Each row of the table is one of 13 films that contain cobalt. The surface energy and mean nearest-neighbour distance are given for each. The calculations used SevenNet-0 and were run in SevenNet.

```
crystal          crystal structure    film  surface energy (J/m²)  mean nearest-neighbour distance (Å)
Al2GaCo2(11-20)               P3m1   6.0 Å                    1.5                               2.3870
Co2B(101)                   I4/mcm   4.8 Å                    2.5                               2.0432
TiCo(110)                CsCl type  10.5 Å                    1.4                               2.5056
CoCu(11-20)                   R-3m   7.5 Å                    1.9                               2.3871
Al3CoRu2(100)                 Cmmm   8.3 Å                    2.3                               2.4704
FeCoNi(110)                   I4mm   3.5 Å                    1.8                               2.3411
CoB4(010)                     Pnnm   5.3 Å                    3.3                               1.7284
CoSi2(110)                fluorite   9.4 Å                    1.0                               2.2749
BeFeCoSi(110)                F-43m   7.5 Å                    2.0                               2.2793
ScTaCo2(110)                P4/mmm   6.5 Å                    1.4                               2.5591
FeCo(100)                     Cmmm   9.9 Å                    2.7                               2.4443
CoMo(101)                   P4/mmm  12.8 Å                    2.4                               2.5670
CoNi(110)                   P4/mmm   6.9 Å                    2.1                               2.4343
```

In this table, knowing the mean nearest-neighbour distance of a crystal tells you little about its surface energy. The two are not clearly linked. In this set, CoMo(101) has the largest mean nearest-neighbour distance: 2.5670 Å. CoB4(010) lies at the other end, with 1.7284 Å.